The table lists 11 crystals of space group P4/mmm with their maximum atomic spin moment and Fermi velocity. All values were calculated with LDA in FLEUR MaX-R8.1. A prior relaxation with PBE provided the crystal structures.

| crystal | max. spin moment of an atom (μB) | mean Fermi velocity (×10⁵ m/s) |
|---|---|---|
| MnCdO2 | 4.4 | 3.152 |
| MnFeNi2 | 2.8 | 2.521 |
| Al2CoIr | 0.0 | 3.414 |
| CaCoO2 | 1.6 | 2.786 |
| Al2CoNi | 0.0 | 3.320 |
| VCrN2 | 1.8 | 3.236 |
| VWN2 | 0.0 | 4.115 |
| Al2CoCu | 0.0 | 4.265 |
| CdCoO2 | 2.6 | 0.967 |
| Fe2CoNi | 2.7 | 2.237 |
| VMoN2 | 0.0 | 3.775 |

Of the crystals listed, 3 contain aluminium. Their mean maximum atomic spin moment is 0.0 μB. The mean for the remainder is 2.0 μB. Crystals with a higher Fermi velocity tend to have a smaller maximum atomic spin moment. The rule is not strict. MnCdO2 is an exception. Its Fermi velocity is higher than that of CdCoO2 (3.152 ×10⁵ m/s against 0.967 ×10⁵ m/s). Yet its maximum atomic spin moment, 4.4 μB, is larger than that of CdCoO2, 2.6 μB.